## A table of formation energy and basal-plane product of resistivity and mean free path for crystals that contain nickel

Using VASP with PBE, the formation energy and basal-plane product of resistivity and mean free path were calculated for 16 crystals that contain nickel, and the table below gives the values.

```
crystal	structure	formation energy (eV/atom)	basal-plane product of resistivity and mean free path (×10⁻¹⁶ Ω m²)
LaAl3Ni	I4mm	-0.56	13.3
Al3NiCu	P3m1	-0.43	13.2
Al2NiAg	P-6m2	-0.27	10.5
TlNi2Se2	I4/mmm	-0.27	9.9
AlCoNi2	R3m	-0.10	7.9
Al2CoNi	R3m	-0.10	8.5
Al3NiAg	R3m	-0.06	9.0
AlCo2Ni	P-6m2	-0.06	8.4
FeNiIr2	P4/mmm	-0.03	5.2
FeCoNi2	P-3m1	0.01	5.3
CoNi2Cu	P-6m2	0.02	5.7
Ni3Cu	I4/mmm	0.03	7.5
NiCu	I4_1/amd	0.03	12.5
Fe2CoNi	P-6m2	0.06	6.5
NiRu2Mo	P-6m2	0.12	5.6
NiAgIr2	P4mm	0.16	6.9
```

In most cases, a crystal with a higher formation energy has a smaller basal-plane product of resistivity and mean free path. Against this trend, NiCu has a higher formation energy than AlCoNi2 (0.03 eV/atom and −0.10 eV/atom), but a basal-plane product of resistivity and mean free path that is larger, 12.5 ×10⁻¹⁶ Ω m² as opposed to 7.9 ×10⁻¹⁶ Ω m².

In the comparison of NiAgIr2 with FeNiIr2, the tendency is broken once more. Here NiAgIr2 has the higher formation energy of the two, at 0.16 eV/atom against −0.03 eV/atom, whereas its basal-plane product of resistivity and mean free path of 6.9 ×10⁻¹⁶ Ω m² is larger than the 5.2 ×10⁻¹⁶ Ω m² of FeNiIr2. Taken on their own, the 3 crystals that contain iron give a mean basal-plane product of resistivity and mean free path of 5.7 ×10⁻¹⁶ Ω m², against 9.1 ×10⁻¹⁶ Ω m² for the rest. LaAl3Ni has the largest basal-plane product of resistivity and mean free path in the table, 13.3 ×10⁻¹⁶ Ω m², and FeNiIr2 the smallest basal-plane product of resistivity and mean free path, 5.2 ×10⁻¹⁶ Ω m².